## Calculated band gaps for crystals of space group Cm

This table holds band gaps for 9 crystals of space group Cm. The values come from RPBE calculations in Quantum ESPRESSO. Structure relaxation was done separately, with PBEsol. The column for mean atomic mass is derived from the formula alone.

| crystal | band gap (eV) | mean atomic mass (u) |
|---|---|---|
| LaScNb2O8 | 3.01 | 41 |
| AlGa2P3 | 1.62 | 43 |
| LaScTaNbO8 | 3.21 | 49 |
| Sc2GaIn3N6 | 1.50 | 49 |
| Zn2SeS | 1.88 | 60 |
| ZnPbS2 | 1.19 | 84 |
| NiPdPt6Si8 | 0.00 | 98 |
| IrRu4 | 0.00 | 119 |
| Hg2SeS | 0.00 | 128 |

The band gap averages 2.57 eV over the 3 crystals that contain scandium and 0.78 eV over all others. Mean atomic mass and band gap mostly move in opposite directions here. LaScTaNbO8 runs against this: its mean atomic mass is higher than that of AlGa2P3 (49 u against 43 u), but its band gap is larger (3.21 eV against 1.62 eV).

As is usual for RPBE, the calculated band gaps are expected to be smaller than measured ones.